Using FLEUR MaX-R8.1 with PBEsol, the densities of states near the Fermi level were calculated for 10 crystals that contain gallium. The table shows the results. Before these calculations, the structures had been relaxed with another method, PBE. Unlike the other columns, the mean atomic mass is not calculated but taken from the formula. Keep in mind that some of these crystals exist only on paper. Whether each of them can be made is not something these calculations tell us.

\begin{tabular}{lrrr}
\hline
crystal & structure & mean atomic mass (u) & DOS within 0.2 eV of the Fermi level (states/eV per atom) \\
\hline
NbGa3 & I4/mmm & 76 & 0.2 \\
Lu3Ga5Ni & P-62m & 104 & 0.3 \\
GaIn3Ag3Au & Amm2 & 117 & 0.3 \\
Zn2GaNi & P4/mmm & 65 & 0.4 \\
Mg6GaSn & P4/mmm & 42 & 0.4 \\
GaMo3 & Pm-3n & 89 & 0.5 \\
Ti4GaBiC2 & P-6m2 & 62 & 0.5 \\
Sr2GaIn2Pb & P3m1 & 114 & 0.5 \\
Cr3Ga & Pm-3n & 56 & 0.7 \\
Zr3Ga2 & P4/mbm & 83 & 1.1 \\
\hline
\end{tabular}

Sorting by mean atomic mass does not bring the density of states near the Fermi level into any recognisable order for this set. Of all the crystals listed, Zr3Ga2 has the highest density of states near the Fermi level (1.1 states/eV per atom) and NbGa3 the lowest (0.2 states/eV per atom).